Calculated formation energy and density of states near the Fermi level of crystals of space group I4/mmm

Listed below are 10 crystals of space group I4/mmm together with their formation energy and density of states near the Fermi level. These values were obtained from PBEsol calculations in Quantum ESPRESSO. The mean atomic mass is not a calculated result. It follows directly from the chemical formula.

```
crystal   mean atomic mass (u)  formation energy (eV/atom)  DOS within 0.2 eV of the Fermi level (states/eV per atom)
Hf2Cu                      140                     −0.1669                                                       0.50
Y2NiO4                      43                     −2.6382                                                       0.24
Al3W                        66                     −0.0992                                                       0.66
Fe4Ni3Pt                    74                     −0.0957                                                       0.62
Au8Pt                      197                      0.0067                                                       0.30
Zr5C2N3                     52                     −1.5765                                                       0.27
CaAl2                       31                     −0.1393                                                       0.46
CaLi2                       18                      0.0100                                                       0.79
CrCo2                       57                      0.0887                                                       1.44
Hf2WC3                      96                     −0.6274                                                       0.34
```

The highest density of states near the Fermi level in the table belongs to CrCo2 (1.44 states/eV per atom). The lowest belongs to Y2NiO4 (0.24 states/eV per atom). As a rule, though not without exceptions, the crystals with the higher density of states near the Fermi level are also those with the higher formation energy. One exception is Hf2Cu, compared with Au8Pt. Although the density of states near the Fermi level of Hf2Cu is higher (0.50 states/eV per atom against 0.30 states/eV per atom), its formation energy (−0.1669 eV/atom) is lower than that of Au8Pt (0.0067 eV/atom).